### Effective hole mass, band gap and effective electron mass for crystals that contain copper

Calculations with r2SCAN+D4 in VASP gave the effective hole mass, band gap and effective electron mass shown here. The table contains 8 crystals that contain copper. These calculations start from structures relaxed with PBEsol. Unlike the other columns, the mean atomic mass is fixed by the formula.

<table>
<tr><th>crystal</th><th>hole mass (mₑ)</th><th>mean atomic mass (u)</th><th>band gap (eV)</th><th>electron mass (mₑ)</th></tr>
<tr><td>Cu3AuO2 (R-3m)</td><td>0.4</td><td>69.93</td><td>0.62</td><td>1.0</td></tr>
<tr><td>Cu3AgO2 (R-3m)</td><td>0.5</td><td>55.08</td><td>0.92</td><td>1.1</td></tr>
<tr><td>LiCu3O2 (R-3m)</td><td>0.6</td><td>38.26</td><td>1.48</td><td>1.3</td></tr>
<tr><td>Cu2AgBr3 (I-4m2)</td><td>0.6</td><td>79.11</td><td>0.79</td><td>0.2</td></tr>
<tr><td>NaCu3O2 (R-3m)</td><td>0.8</td><td>40.94</td><td>1.53</td><td>2.2</td></tr>
<tr><td>La2CuAgSe4 (Pma2)</td><td>0.8</td><td>95.64</td><td>1.29</td><td>0.4</td></tr>
<tr><td>La4Cu2AgAuSe8 (P2)</td><td>0.9</td><td>101.21</td><td>1.27</td><td>0.4</td></tr>
<tr><td>KCu3O2 (R-3m)</td><td>3.0</td><td>43.62</td><td>1.57</td><td>1.2</td></tr>
</table>

In most cases, the crystal with the larger effective electron mass has the lower mean atomic mass. Some pairs break this pattern. Against the trend, the mean atomic mass of La4Cu2AgAuSe8 is higher than that of Cu2AgBr3, at 101.21 u against 79.11 u. This holds although the effective electron mass of La4Cu2AgAuSe8 is larger, at 0.4 mₑ against 0.2 mₑ.